Table of minimum direct gaps for crystals of three elements

The minimum direct gaps in this table rest on calculations with HSE06@PBE in GPAW 26.7.0 and cover 10 crystals of three elements. The crystal structures come from an earlier relaxation with a different method, PBEsol. The formula of each crystal fixes its mean atomic mass, so this column is not a calculated result.

\begin{tabular}{lrrr}
\hline
crystal & structure & minimum direct gap (eV) & mean atomic mass (u) \\
\hline
HfSnO4 & I4\_1/a & 4.84 & 60.20 \\
RbYO2 & R-3m & 5.50 & 51.59 \\
Al2InP3 & Cm & 2.57 & 43.62 \\
Al2SeS & Pmn2\_1 & 2.58 & 41.25 \\
Al2AsP & F-43m & 2.09 & 39.96 \\
CaTeO4 & I4\_1/a & 3.87 & 38.61 \\
NaIO4 & I4\_1/a & 3.97 & 35.65 \\
Zr3Si3N8 & C2 & 2.85 & 33.57 \\
Si3SnC4 & Amm2 & 2.11 & 31.38 \\
Si3GeO8 & P3m1 & 6.66 & 23.74 \\
\hline
\end{tabular}

The table places Si3GeO8 at the top in minimum direct gap with 6.66 eV and Al2AsP at the bottom with 2.09 eV. In these crystals, the mean atomic mass does not follow the minimum direct gap in any clear way. A mean minimum direct gap of 4.97 eV holds for the 5 crystals that contain oxygen, against 2.44 eV for the rest.